**The linear thermal expansion coefficient at 300 K and density of crystals that contain cadmium**

Using VASP 6.6.1 at the PBEsol level, we have calculated the linear thermal expansion coefficient at 300 K and density of 15 crystals that contain cadmium, and the table below sets them side by side.

| crystal | structure | linear thermal expansion at 300 K (×10⁻⁶/K) | density (g/cm³) |
|---|---|---|---|
| Li2ZnCdAs2 | P-4m2 | 16 | 5.090 |
| Mg3CdTe4 | Cm | 3 | 4.296 |
| CdHg2S3 | I-4m2 | 3 | 6.675 |
| CdAg | CsCl type | 22 | 10.087 |
| CdPtF6 | R-3 | 16 | 6.296 |
| KCdSb | P4/nmm | 24 | 4.853 |
| Cd3Pd2 | P-3m1 | 14 | 9.495 |
| ZnCdTe2 | R3m | 7 | 5.797 |
| MgCdO2 | P4/mmm | 17 | 6.043 |
| CaCdF4 | P4/mmm | 18 | 4.782 |
| Cd4SeS3 | Cm | 3 | 5.058 |
| Li4ZnCd3As4 | P-43m | 16 | 5.211 |
| ZnCd3Te4 | P-4m2 | 6 | 5.819 |
| SrCd2Ge2 | I4/mmm | 18 | 6.520 |
| LiCdAs | half-Heusler | 16 | 5.310 |

Setting the linear thermal expansion coefficient at 300 K beside the density, we see no recognizable trend in the values of this table.